The lattice parameter a and Young's modulus of crystals of space group Pa-3

Calculations with PBE, run in VASP, supply the lattice parameter a and Young's modulus of the 8 crystals of space group Pa-3 in the table.

| crystal | a (Å) | Young's modulus (GPa) |
|---|---|---|
| SrTe2 | 7.95 | 18 |
| CaTe2 | 7.60 | 27 |
| GaAs | 7.05 | 98 |
| AlAs | 7.02 | 105 |
| GaP | 6.75 | 130 |
| PtSb2 | 6.55 | 140 |
| ZnS2 | 6.00 | 87 |
| RuS2 | 5.65 | 297 |

SrTe2 has the lowest Young's modulus of the set and RuS2 the highest, with 18 GPa and 297 GPa. The Young's modulus and the lattice parameter a mostly move in opposite directions in this table. AlAs and ZnS2 run against this trend: AlAs has the higher Young's modulus (105 GPa against 87 GPa), yet its lattice parameter a is larger, 7.02 Å against 6.00 Å.